This table gives calculated values of the minimum optical phonon frequency, minimum direct gap and elastic constant C13 for 10 crystals of space group I-4m2. All calculations were carried out with PBE in the unnamed code.

```json
[
  {"crystal": "RbMg2AsSe", "min. optical phonon at Γ (cm⁻¹)": 32.9, "minimum direct gap (eV)": 0.7, "C13 (GPa)": 13},
  {"crystal": "RbCa2AsSe", "min. optical phonon at Γ (cm⁻¹)": 36.0, "minimum direct gap (eV)": 0.8, "C13 (GPa)": 17},
  {"crystal": "ZnCd2Se2S", "min. optical phonon at Γ (cm⁻¹)": 48.9, "minimum direct gap (eV)": 0.8, "C13 (GPa)": 44},
  {"crystal": "MgCd2Se2S", "min. optical phonon at Γ (cm⁻¹)": 49.4, "minimum direct gap (eV)": 1.3, "C13 (GPa)": 41},
  {"crystal": "GaIn4P5", "min. optical phonon at Γ (cm⁻¹)": 53.6, "minimum direct gap (eV)": 0.5, "C13 (GPa)": 47},
  {"crystal": "AlGa4P5", "min. optical phonon at Γ (cm⁻¹)": 76.7, "minimum direct gap (eV)": 1.6, "C13 (GPa)": 54},
  {"crystal": "Al3As2P", "min. optical phonon at Γ (cm⁻¹)": 92.6, "minimum direct gap (eV)": 1.9, "C13 (GPa)": 53},
  {"crystal": "LuNbSiGeO8", "min. optical phonon at Γ (cm⁻¹)": 111.7, "minimum direct gap (eV)": 3.0, "C13 (GPa)": 131},
  {"crystal": "HfSi2SnO8", "min. optical phonon at Γ (cm⁻¹)": 142.3, "minimum direct gap (eV)": 2.6, "C13 (GPa)": 138},
  {"crystal": "TiSi2C3", "min. optical phonon at Γ (cm⁻¹)": 213.3, "minimum direct gap (eV)": 0.9, "C13 (GPa)": 129}
]
```

The highest elastic constant C13 here is that of HfSi2SnO8, 138 GPa, and the lowest is found for RbMg2AsSe, 13 GPa. There is a general tendency for the minimum optical phonon frequency to rise with the elastic constant C13: a higher elastic constant C13 mostly goes with a higher minimum optical phonon frequency. Compare ZnCd2Se2S with MgCd2Se2S: ZnCd2Se2S has the higher elastic constant C13 (44 GPa against 41 GPa) but the lower minimum optical phonon frequency (48.9 cm⁻¹ against 49.4 cm⁻¹).